A table of electron affinity, minimum direct gap and ionisation energy for films with (001) faces

Every value in the table below is a calculated one: SIESTA was used with vdW-DF-C09 to obtain the electron affinity, minimum direct gap and ionisation energy of 7 films with (001) faces.

| crystal | crystal structure | film | electron affinity (eV) | minimum direct gap (eV) | ionisation energy (eV) |
|---|---|---|---|---|---|
| CsCl(001) | rock salt | 13.8 Å | 0.5 | 5.08 | 5.5 |
| Cs2RbBr3(001) | – | 10 Å, Cs at the surface | 0.4 | 4.80 | 5.1 |
| RbBr(001) | – | 10 Å, Rb at the surface | 0.9 | 4.63 | 5.5 |
| NaClO3(001) | P2_1/m | 18.7 Å | 2.0 | 4.61 | 6.6 |
| RbK2Br3(001) | – | 10 Å, K at the surface | 1.2 | 4.56 | 5.7 |
| RbAg2Br3(001) | – | 10 Å, Ag at the surface | 5.1 | 1.60 | 6.5 |
| LiBeAs(001) | P4/nmm | 18.2 Å | 1.9 | 1.23 | 3.1 |

As a rule, though not without exceptions, the crystals whose electron affinity is larger have a smaller minimum direct gap. Not every pair follows this pattern. Compare CsCl(001) and Cs2RbBr3(001): CsCl(001) has the larger electron affinity, 0.5 eV to 0.4 eV, and still its minimum direct gap, 5.08 eV, is larger than the 4.80 eV of Cs2RbBr3(001). At one end of the range is CsCl(001), whose minimum direct gap is largest in the table at 5.08 eV, and at the other end is LiBeAs(001), whose minimum direct gap is smallest, at 1.23 eV.